Below are mean nearest-neighbour distance and density for 19 crystals that contain sulfur. They come from calculations with PET-MAD-S 1.6, carried out in UPET. The mean atomic mass is not a calculated result. It follows directly from the formula.

```
crystal             mean atomic mass (u)  mean nearest-neighbour distance (Å)  density (g/cm³)
Ta4SeS (P4mm)                      139.1                                2.650             12.6
Hf2SN (P4/mmm)                     100.8                                2.420             11.7
Hg3Pb3Se4S2 (P4mm)                 133.6                                2.793              8.5
Pb2SeS (Imma)                      131.4                                3.023              7.7
Pb5Te2S3 (R-3m)                    138.7                                3.062              7.7
CdHg3Te3S (Pmm2)                   141.1                                2.709              7.1
CdHgTeS (Pmm2)                     118.2                                2.671              6.5
WPb3S6 (Fm-3m)                      99.8                                2.633              6.4
In4Se3S (Pm-3m)                     91.0                                2.907              6.2
La4SeS3O4 (Cm)                      66.2                                2.317              5.6
ZnCd3TeSe2S (Pm)                    90.0                                2.533              5.4
NbPS (Immm)                         52.0                                2.471              5.3
Cd6TeSeS4 (P3m1)                    84.1                                2.573              5.1
Cd4TeS3 (P-43m)                     84.2                                2.597              5.1
CuInS2 (I-42d)                      60.6                                2.356              4.7
Be3Te2S (Cc)                        52.4                                2.231              4.4
ZnCu2SiS4 (I-4)                     43.6                                2.211              4.0
LiAgGeS3 (P2_1)                     47.3                                2.285              3.7
RbK5S6 (Amm2)                       39.4                                2.661              2.1
```

- The highest density in the table belongs to Ta4SeS (12.6 g/cm³), the lowest to RbK5S6 (2.1 g/cm³).
- On the whole, the mean atomic mass rises with the density: where the density is higher, the mean atomic mass is mostly higher too.
- The tendency does not hold for Hf2SN and CdHg3Te3S. Although Hf2SN has the higher density, 11.7 g/cm³ compared with 7.1 g/cm³, its mean atomic mass of 100.8 u is lower than the 141.1 u of CdHg3Te3S.
- The lower density of CdHg3Te3S compared with Hf2SN is explained by volume alone. Each atom of CdHg3Te3S occupies 32.866 Å³ on average, against 14.273 Å³ in Hf2SN, and this outweighs its heavier atoms, because density is mean atomic mass over volume per atom.